Defect formation energy and maximum shift of a host atom of point defects in crystals that contain nitrogen

Calculations with MACE-MPA-0 in MACE 0.3.16 provide the defect formation energy and maximum shift of a host atom of 15 point defects in crystals that contain nitrogen, which are given in the table below.

```
crystal,crystal structure,defect,defect formation energy (eV),max. shift of a host atom (Å)
In3SbAsN,P3m1,"N interstitial, cell of 25 atoms",0.0,1.21
Ga3AlN4,Amm2,"Al vacancy, cell of 31 atoms",8.6,0.27
V2N,P-31m,"B interstitial, cell of 28 atoms",0.7,0.16
Ta2W2CN3,Cmm2,"W-on-Ta antisite, cell of 32 atoms",1.2,0.03
Ti5C2N3,R-3m,"Ti vacancy (site 2 of 3), cell of 39 atoms",4.4,0.08
Si5SnN8,R-3m,"O interstitial, cell of 29 atoms",1.1,0.48
TaNbN2,P-6m2,"Nb-on-Ta antisite, cell of 36 atoms",0.0,0.02
ScAlN2,R-3m,"O interstitial, cell of 29 atoms",1.4,0.50
AlGaPN,Pmm2,"Ga-on-P antisite, cell of 32 atoms",1.5,0.33
Ge3N4,P6_3/m,"Cu interstitial, cell of 29 atoms",2.1,0.36
ZrHf5N6,P2/m,"O interstitial, cell of 25 atoms",-0.7,0.25
AlN,zinc blende,"N interstitial, cell of 55 atoms",7.2,0.60
Sc4InN5,Immm,"N interstitial, cell of 31 atoms",3.2,0.64
HfNbN2,P-3m1,"Hf vacancy, cell of 31 atoms",2.9,0.08
AlIn2N3,P3m1,"O interstitial, cell of 25 atoms",-0.6,0.61
```

The maximum shift of a host atom is largest for the N interstitial in In3SbAsN, at 1.21 Å, and smallest for the Nb-on-Ta antisite in TaNbN2, at 0.02 Å. Sorting the crystals by defect formation energy gives no recognizable order in the maximum shift of a host atom. A mean maximum shift of a host atom of 0.82 Å is found for the 3 crystals that contain indium, compared with 0.26 Å for the rest.

The defects are neutral, and their energies refer to atoms exchanged with the pure elements.